**Table of minimum direct gaps for crystals that contain hafnium**

The table lists minimum direct gaps for 15 crystals that contain hafnium, calculated with HSE06@PBE in GPAW. Lattice parameters and atomic positions come from an earlier relaxation with PBEsol. Mean atomic mass: obtained from the formula, not computed.

```
crystal                    minimum direct gap (eV)  mean atomic mass (u)
Hf3Ge3N8 (P-6)                                 2.9                    62
ZrHfO4 (P-4m2)                                 6.4                    56
Zr3HfO8 (P-4m2)                                6.2                    48
HfGeO4 (P-6m2)                                 6.0                    53
ZrHfSi2O8 (I-4m2)                              7.4                    38
Zr3HfO8 (Amm2)                                 6.3                    48
ZrHf3O8 (Amm2)                                 6.5                    63
Sr2HfO4 (I4/mmm)                               5.7                    60
Zr3HfSe8 (I-42m)                               1.5                    90
ZrHf2N4 (R3m)                                  2.1                    72
HfO2 (P3_221)                                  6.1                    70
HfPbO3 (cubic perovskite)                      3.5                    87
HfNF (half-Heusler)                            5.6                    70
ZrHfSe4 (P-4m2)                                1.2                    98
HfSiO4 (P4/nbm)                                6.1                    45
```

A higher mean atomic mass mostly goes with a smaller minimum direct gap in this set. An exception is ZrHf3O8: its mean atomic mass is higher than that of HfSiO4 (63 u against 45 u), but its minimum direct gap is larger (6.5 eV against 6.1 eV). The 10 crystals that contain oxygen have a mean minimum direct gap of 6.0 eV, the remaining ones a mean of 2.7 eV.